# Volume per atom and lattice parameter c of crystals of space group F222 that contain arsenic

This memo covers 6 crystals of space group F222 that contain arsenic. Their volume per atom and lattice parameter c come from PET-OMAD-S calculations run in UPET 0.3.1 and are given in the table that follows. Whether all of these crystals can be made is not something these calculations show, and a few exist only on paper.

| crystal | volume per atom (Å³) | c (Å) |
|---|---|---|
| CdHgAs4 | 25.075 | 11.35 |
| ScTaGa2As2 | 16.598 | 8.95 |
| Sc2Ta2GaAs | 17.620 | 9.14 |
| ScTaCd2As2 | 18.443 | 9.30 |
| ScTaIn2As2 | 18.855 | 9.33 |
| ScTaAl2As2 | 16.646 | 9.03 |

The lattice parameter c spans a range from 8.95 Å for ScTaGa2As2 up to 11.35 Å for CdHgAs4. If you order the rows by lattice parameter c, the volume per atom column comes out in order as well, without a single exception. For ScTaAl2As2 9.03 Å, ScTaGa2As2 8.95 Å, ScTaIn2As2 9.33 Å, where only one element changes down a group of the periodic table, the lattice parameter c is not monotonic.